Calculated maximum atomic spin moment and degree of spin polarisation near the Fermi level of crystals of space group P-6m2

The following table gives maximum atomic spin moment and degree of spin polarisation near the Fermi level for 7 crystals of space group P-6m2. Each value is a calculated one. The method is PBE, and the program is FLEUR.

```
crystal	max. spin moment of an atom (μB)	degree of spin polarisation (%)
Al5Co3Ru2	1.1	13
ScCo4Si	1.4	60
AlCo3	1.7	38
Co5Cu3	1.7	60
ZrCrN2	2.0	34
Mn3Al3IrSn	2.0	33
LiGd2ZnIn2	7.1	19
```

In this set, the degree of spin polarisation near the Fermi level does not follow the maximum atomic spin moment in any clear way. Crystals that contain aluminium number 3. On average their degree of spin polarisation near the Fermi level is 28 %, against 43 % for the others.